Table of band gap, surface energy and mean nearest-neighbour distance for films that contain fluorine

So far I have finished 13 films that contain fluorine. The table shows their band gap, surface energy and mean nearest-neighbour distance, all calculated with r2SCAN in VASP.

| crystal | crystal structure | film | band gap (eV) | surface energy (J/m²) | mean nearest-neighbour distance (Å) |
|---|---|---|---|---|---|
| NaBiF4(11-20) | R-3m | 6.0 Å | 4.193 | 0.385 | 2.25 |
| RbAsF6(11-20) | R-3 | 11.4 Å | 6.440 | 0.119 | 1.89 |
| NaF(110) | rock salt | 11.3 Å | 5.827 | 0.768 | 2.25 |
| KAsF6(11-20) | R-3 | 3.7 Å | 6.778 | 0.128 | 1.86 |
| SrBrF(100) | P4/nmm | 8.3 Å | 5.049 | 0.505 | 2.66 |
| LuF3(11-20) | P-3m1 | 3.9 Å | 7.345 | 0.336 | 2.14 |
| BaCdAsF(100) | P4/nmm | 4.4 Å | 1.090 | 0.645 | 2.59 |
| LaSeF(11-20) | P6_3/mmc | 4.2 Å | 2.325 | 0.582 | 2.54 |
| NaBiF6(001) | Fm-3m | 8.6 Å | 3.802 | 0.106 | 2.04 |
| SrZnAsF(100) | P4/nmm | 6.1 Å | 0.816 | 0.818 | 2.42 |
| CsSbF6(11-20) | R-3 | 7.6 Å | 6.383 | 0.110 | 2.04 |
| LaOF(0001) | R-3m | 13.4 Å | 4.508 | 0.920 | 2.45 |
| Rb2SiF6(110) | Fm-3m | 9.2 Å | 7.630 | 0.217 | 1.97 |

SrBrF(100) comes out with the largest mean nearest-neighbour distance in the table, 2.66 Å, while the smallest mean nearest-neighbour distance, 1.86 Å, belongs to KAsF6(11-20). Broadly, a crystal with a larger mean nearest-neighbour distance also has a higher surface energy in these results. The trend does not hold for SrBrF(100) and SrZnAsF(100). Although the mean nearest-neighbour distance of SrBrF(100) is larger (2.66 Å compared with 2.42 Å), its surface energy of 0.505 J/m² is lower than the 0.818 J/m² of SrZnAsF(100).